Table contents: estimated Vickers hardness, formation energy, density and transverse speed of sound of 14 crystals of four elements, from PET-OMat-S calculations performed with UPET.

```
crystal      structure  estimated Vickers hardness (GPa)  formation energy (eV/atom)  density (g/cm³)  transverse speed of sound (km/s)
B3SbAsP             Cm                             16.13                        0.04             4.97                               4.6
SiGe4Sn3C8        Fmm2                             17.74                        0.48             5.95                               4.4
Al2GaAsP2           Cm                              6.67                       −0.50             3.31                               3.6
AlGaInP3          Imm2                              6.14                       −0.41             3.73                               3.3
SiGeSnN4            Pm                              7.75                       −0.26             4.91                               3.2
Al3SbAsP        C222_1                              5.39                       −0.38             3.47                               3.2
Al3GaSbAs3        Amm2                              5.33                       −0.33             4.08                               2.9
Al2Ga2SbAs3         Cm                              5.47                       −0.33             4.46                               2.8
Al3GaSb2As2       Fmm2                              4.93                       −0.26             4.21                               2.8
In4As2PN            P1                              4.30                       −0.06             5.45                               2.3
AlGa6InSb8       F-43m                              3.99                       −0.13             5.16                               2.3
Al2GaIn2Sb5         Cm                              3.52                       −0.12             4.91                               2.2
In4Sb2AsP           Pm                              3.51                       −0.13             5.20                               2.1
AlIn6Sb3As4        R3m                              3.32                       −0.17             5.17                               2.1
```

The highest estimated Vickers hardness is found for SiGe4Sn3C8, the lowest estimated Vickers hardness for AlIn6Sb3As4. In most cases the transverse speed of sound is higher where the estimated Vickers hardness is higher.

Compared with AlGaInP3, SiGeSnN4 has a higher estimated Vickers hardness (7.75 GPa against 6.14 GPa), while its transverse speed of sound is lower (3.2 km/s against 3.3 km/s). Mean estimated Vickers hardness: 4.97 GPa for the 9 crystals that contain aluminium, 9.89 GPa for the rest.

Calculations of this type do not determine synthesisability. Several of the crystals considered may exist only on paper.